**Distance to the site's neighbours, change in volume per atom and substitution energy computed for a set of tin-doped crystals**

We calculated the distance to the site's neighbours, change in volume per atom and substitution energy of 8 tin-doped crystals with PBE. The runs were done in VASP 6.6.1. The table below collects the results.

```
crystal	crystal structure	defect	mean distance to neighbours (Å)	change in volume (%)	substitution energy (eV)
LuSc2N3	Immm	Sn-doped, cell of 30 atoms	2.28	-0.937	4.5
In	I-43m	Sn-doped, cell of 29 atoms	3.64	-0.116	0.1
InN	zinc blende	Sn-doped, cell of 32 atoms	2.12	0.268	-0.1
Ti	fcc	Sn-doped, cell of 27 atoms	2.96	1.105	-1.4
Ni3Si	Cu3Au type	Sn-doped, cell of 32 atoms	2.58	2.682	1.5
CoSi	P2_13	Sn-doped, cell of 32 atoms	2.65	2.956	2.4
GaInCu2O4	P-3m1	Sn-doped, cell of 32 atoms	2.18	3.832	1.1
CrH2	fluorite	Sn-doped, cell of 24 atoms	2.38	22.782	2.7
```

In this set, the distance to the site's neighbours does not follow the substitution energy in any clear way. The pure elements serve as the source and sink of atoms for each defect energy. All defects are neutral.